### Work function and density of states near the Fermi level for a set of films that contain silicon

For 8 films that contain silicon, we calculated the work function and density of states near the Fermi level with r2SCAN as implemented in the unnamed code. Before these calculations, the structures were relaxed with LDA, which is a different method.

```
crystal             crystal structure    film  work function (eV)  DOS within 0.2 eV of the Fermi level (states/eV per atom)
TiCoNiSi6(100)                   I4mm   7.2 Å                 4.8                                                       0.35
WSiGe(010)                       Cmmm   4.0 Å                 4.5                                                       0.91
NiSiAs(110)              half-Heusler   5.9 Å                 5.0                                                       0.39
Pt2SiGe(110)                   Pmc2_1   9.3 Å                 4.9                                                       0.25
NiPdSi2(010)                   P2_1/m   6.7 Å                 4.7                                                       0.38
Pd2Si(10-10)                    P-62m  16.7 Å                 4.7                                                       0.20
SiGe2C(11-20)                     R3m   8.8 Å                 4.6                                                       0.26
Si3Ge3Sn2C2(11-20)                R3m   7.4 Å                 4.5                                                       0.25
```

We find no clear link between the work function and the density of states near the Fermi level in this set. Across the table, the density of states near the Fermi level spans from 0.20 states/eV per atom for Pd2Si(10-10) up to 0.91 states/eV per atom for WSiGe(010).